## Crystals that contain iodine and their calculated band gaps

Below are the band gaps of 12 crystals that contain iodine. They were calculated with LDA. The program was Quantum ESPRESSO 7.5. The structures used here were not relaxed with the same method. Their relaxation had been done with PBE+D3(BJ). The column for mean atomic mass needs no calculation. It is taken from the chemical formula.

| crystal | structure | band gap (eV) | mean atomic mass (u) |
|---|---|---|---|
| ZrIN | R-3m | 0.60 | 77.38 |
| Sc2Te2ICl | P3m1 | 0.77 | 84.58 |
| ZrZnI6 | R3 | 1.26 | 114.75 |
| Mg4I5Br3 | Cm | 3.39 | 80.95 |
| TaMoI2N2 | P-6m2 | 0.00 | 93.12 |
| SbSeI | Pnma | 1.20 | 109.21 |
| AuI | P4_2/ncm | 1.20 | 161.94 |
| MgI2O6 | P3 | 2.85 | 41.57 |
| Sr2CuI2O2 | I4/mmm | 0.00 | 74.94 |
| NiIBr | R3m | 0.00 | 88.50 |
| CuHgI4 | P-4m2 | 0.00 | 128.62 |
| Zn2AsI | R3m | 0.18 | 83.15 |

The band gap does not follow the mean atomic mass in any clear way here.